### Point defects in crystals that contain zinc and their calculated maximum atomic spin moment and density of states near the Fermi level

The following table summarises the maximum atomic spin moment and density of states near the Fermi level of 6 point defects in crystals that contain zinc, each calculated with PBE as implemented in SIESTA 5.4.2. The geometries entering these calculations come from a prior relaxation with PBEsol.

```
crystal     crystal structure                        defect  max. spin moment of an atom (μB)  DOS within 0.4 eV of the Fermi level (states/eV per atom)
Mg2ZnAuSn2                R3m    Mn-doped, cell of 24 atoms                               4.1                                                       0.28
Mn2ZnTe3                P-3m1  Zn vacancy, cell of 23 atoms                               4.0                                                       0.53
Mg6ZnCrO8              P4/mmm     N-doped, cell of 32 atoms                               3.2                                                       0.04
ZnRu2Si                P4/mmm                      12.5% Fe                               2.1                                                       0.70
ZnNiSb           half-Heusler    Fe-doped, cell of 24 atoms                               1.8                                                       0.44
CaZnNiP2                I-4m2    Fe-doped, cell of 25 atoms                               1.5                                                       0.42
```

The density of states near the Fermi level does not follow the maximum atomic spin moment in any obvious way here. Of all entries, Mn-doped Mg2ZnAuSn2 shows the largest maximum atomic spin moment, at 4.1 μB, while Fe-doped CaZnNiP2 shows the smallest maximum atomic spin moment, at 1.5 μB.